**Calculated change in volume per atom, distance to the site's neighbours and maximum gap near the Fermi level of point defects in crystals that contain tellurium**

For 14 point defects in crystals that contain tellurium, the table lists change in volume per atom, distance to the site's neighbours and maximum gap near the Fermi level as calculated at the optB88-vdW level in CP2K 2026.2.

```
crystal     crystal structure                                                                 defect  change in volume (%)  mean distance to neighbours (Å)  max. gap near the Fermi level (eV)
WTeS                    P-3m1  As-doped, −2.25% biaxial strain in the (0001) plane, cell of 24 atoms                 -1.52                            2.581                               0.265
Cd2TeSe                 P-4m2     P-doped, −2.4% biaxial strain in the (001) plane, cell of 32 atoms                 -1.31                            2.527                               0.214
MoTeSe                  P-6m2                    12.5% As, −0.75% biaxial strain in the (0001) plane                 -1.31                            2.557                               0.449
W2TeSe3                  P3m1                                                               16.7% Cl                 -1.20                            2.634                               0.268
Cs2TeI6                 Fm-3m                                             Hf-doped, cell of 36 atoms                 -1.18                            2.865                               0.926
LaTeCl                   Pnma                                                               12.5% Br                 -0.88                            3.600                               0.967
W2TeSe2S                 P3m1                                             As-doped, cell of 24 atoms                 -0.61                            2.560                               0.304
Sb2TeSe2                  R3m                                              S-doped, cell of 35 atoms                 -0.50                            3.015                               0.362
CdPbTeS                   R3m                                             Bi-doped, cell of 28 atoms                  0.28                            3.092                               0.358
WTe2                 P6_3/mmc                                             Bi-doped, cell of 24 atoms                  0.37                            2.898                               0.654
ScGe2SbTe5               P3m1                                                                  5% Bi                  0.66                            3.042                               0.358
WMoTeSe3                   Cm                                             Sb-doped, cell of 24 atoms                  1.24                            2.803                               0.862
SnSb2Te4                 R-3m                                              I-doped, cell of 28 atoms                  1.77                            3.304                               0.224
ZnTe                 wurtzite                                             Pb-doped, cell of 36 atoms                  3.07                            3.085                               0.667
```

As a rule, a larger change in volume per atom goes with a larger distance to the site's neighbours in this table, with some exceptions. The tendency does not hold for Sb-doped WMoTeSe3 and LaTeCl with 12.5% Br. Although Sb-doped WMoTeSe3 has the larger change in volume per atom, 1.24 % compared with -0.88 %, its distance to the site's neighbours of 2.803 Å is smaller than the 3.600 Å of LaTeCl with 12.5% Br. The 6 crystals that contain selenium have a mean distance to the site's neighbours of 2.683 Å, against 3.058 Å for the others. The distance to the site's neighbours is largest for LaTeCl with 12.5% Br and smallest for P-doped Cd2TeSe.